**Calculated band gap, mean nearest-neighbour distance and density of crystals that contain phosphorus**

Each of the 15 crystals that contain phosphorus in this table comes with its band gap, mean nearest-neighbour distance and density, as calculated with r2SCAN in GPAW 26.7.0.

| crystal | band gap (eV) | mean nearest-neighbour distance (Å) | density (g/cm³) |
|---|---|---|---|
| Ca3AsPO8 (R3m) | 5.4 | 1.776 | 3.7 |
| Mg2GeSnP4 (I-4) | 1.9 | 2.412 | 3.2 |
| Li2AgPSe4 (I-42m) | 1.6 | 2.357 | 4.2 |
| Al4GaInP6 (P3m1) | 1.5 | 2.381 | 3.1 |
| ZnSiAsP (Cc) | 1.4 | 2.311 | 4.1 |
| Mg2PBr (P-6m2) | 1.3 | 2.653 | 2.7 |
| PtP2 (C2/c) | 0.3 | 2.263 | 8.4 |
| AgPSe2 (C2/m) | 0.2 | 2.386 | 5.2 |
| Al3AsP2 (P-3m1) | 0.0 | 2.537 | 3.6 |
| In3SbP2 (P3m1) | 0.0 | 2.595 | 5.1 |
| TaNb3As2P2 (Cm) | 0.0 | 2.559 | 8.3 |
| Sc2PCl (Fmmm) | 0.0 | 2.614 | 3.2 |
| MoP2 (P6/mmm) | 0.0 | 2.486 | 6.3 |
| MgGeP2 (R-3m) | 0.0 | 2.568 | 3.7 |
| In6Sb2As2PN (Cm) | 0.0 | 2.500 | 5.7 |

A larger band gap mostly comes with a smaller mean nearest-neighbour distance. Mg2PBr and MoP2 go against this trend. Mg2PBr has the larger band gap (1.3 eV against 0.0 eV), yet its mean nearest-neighbour distance is larger, at 2.653 Å against 2.486 Å.